# Table of Fermi velocity and density of states near the Fermi level for crystals of three elements

Here we collect the Fermi velocity and density of states near the Fermi level of 12 crystals of three elements. The values come from calculations with PBE, run in SIESTA. All structures were first relaxed with PBEsol. The calculations here used those structures. Unlike the other columns, the mean atomic mass is not computed. It is fixed by the formula.

\begin{tabular}{lrrr}
\hline
crystal & mean Fermi velocity (×10⁵ m/s) & DOS within 0.2 eV of the Fermi level (states/eV per atom) & mean atomic mass (u) \\
\hline
CrAlFe2 (Heusler) & 1.268 & 0.93 & 48 \\
TaGa2Ni (I4/mmm) & 2.229 & 1.15 & 95 \\
V2CrAu (P4/mmm) & 2.684 & 1.06 & 88 \\
LaMnAl2 (P4/mmm) & 2.765 & 0.90 & 62 \\
MnFeTe2 (P-3m1) & 3.648 & 0.49 & 91 \\
TiVGe2 (Pmmm) & 3.707 & 0.72 & 61 \\
Mo2SiGe (Heusler) & 4.420 & 1.14 & 73 \\
PdPtTe2 (P-3m1) & 5.744 & 0.50 & 139 \\
NbMoN2 (P-3m1) & 6.195 & 0.38 & 54 \\
WMoC2 (R-3m) & 6.215 & 0.57 & 76 \\
TiTaC2 (R-3m) & 6.796 & 0.29 & 63 \\
LiGaAg2 (Heusler) & 12.460 & 0.26 & 73 \\
\hline
\end{tabular}

- The lowest density of states near the Fermi level belongs to LiGaAg2 (0.26 states/eV per atom). The highest belongs to TaGa2Ni (1.15 states/eV per atom).
- The Fermi velocity and the density of states near the Fermi level tend to move in opposite directions. A higher Fermi velocity usually goes with a lower density of states near the Fermi level.
- An exception is Mo2SiGe. Its Fermi velocity of 4.420 ×10⁵ m/s is higher than the 2.765 ×10⁵ m/s of LaMnAl2. Its density of states near the Fermi level of 1.14 states/eV per atom is higher than the 0.90 states/eV per atom of LaMnAl2.